**Density and mean nearest-neighbour distance of crystals of space group I422**

Below are density and mean nearest-neighbour distance of 10 crystals of space group I422, calculated with MACE-MPA-0 using MACE. Mean atomic masses come straight from the formulas, not from the calculations.

| crystal | density (g/cm³) | mean nearest-neighbour distance (Å) | mean atomic mass (u) |
|---|---|---|---|
| Co10B4TeC | 8.622 | 2.04 | 48.26 |
| MnCoSn4 | 8.342 | 2.78 | 98.12 |
| MnAl4Au | 6.152 | 2.63 | 59.97 |
| Al4CuAu | 6.235 | 2.63 | 61.41 |
| Ga3TlS4 | 4.816 | 2.53 | 67.72 |
| ZnAl4Ni | 4.280 | 2.54 | 38.67 |
| KLiSn4Br10 | 4.171 | 2.89 | 82.49 |
| CsRbAg2F6 | 5.037 | 2.40 | 54.81 |
| KLiSn4I10 | 4.655 | 3.10 | 111.87 |
| GaTl3S4 | 6.475 | 2.78 | 101.39 |

- As a rule, the entries with a higher mean atomic mass are also those with a larger mean nearest-neighbour distance.
- Compare Ga3TlS4 with MnAl4Au. Ga3TlS4 has the higher mean atomic mass, 67.72 u against 59.97 u, and still its mean nearest-neighbour distance of 2.53 Å is smaller than the 2.63 Å of MnAl4Au.
- The mean nearest-neighbour distance is largest for KLiSn4I10 and smallest for Co10B4TeC, at 3.10 Å and 2.04 Å respectively.

These results say nothing about whether every crystal here can be made. Some are known only on paper.